# Minimum direct gap and surface energy of films with (11-20) faces

Here we compare 12 films with (11-20) faces by their minimum direct gap and surface energy. Every value comes from a PBE calculation in VASP 6.6.1.

```
crystal,crystal structure,film,minimum direct gap (eV),surface energy (J/m²)
Cs2O(11-20),R-3m,12.8 Å,0.60,0.144
Ge4SnC(11-20),P3m1,3.9 Å,0.55,0.286
MgTe(11-20),wurtzite,6.9 Å,2.69,0.305
SnPb4Te4Se(11-20),R3m,6.9 Å,0.57,0.344
GaIn2As3(11-20),P3m1,10.7 Å,0.66,0.437
CaZn2Sb2(11-20),P-3m1,6.7 Å,0.68,0.466
AlInAsP(11-20),R3m,12.4 Å,1.20,0.507
In5As3P2(11-20),R3m,6.5 Å,0.89,0.521
AlB2SbP2(11-20),P3m1,3.6 Å,1.32,0.558
LaYO3(11-20),P3m1,3.8 Å,3.12,0.881
MgO(11-20),P6_3/mmc,5.3 Å,2.95,1.164
LiAlO2(11-20),R-3m,12.7 Å,3.56,1.972
```

The highest surface energy belongs to LiAlO2(11-20) (1.972 J/m²) and the lowest to Cs2O(11-20) (0.144 J/m²). Crystals with a larger minimum direct gap mostly have a higher surface energy as well. Compare MgTe(11-20) with CaZn2Sb2(11-20). The minimum direct gap is larger for MgTe(11-20), 2.69 eV against 0.68 eV, and still the surface energy of MgTe(11-20) is lower: 0.305 J/m² against 0.466 J/m². The 4 crystals that contain oxygen have a mean surface energy of 1.040 J/m², while the others average 0.428 J/m².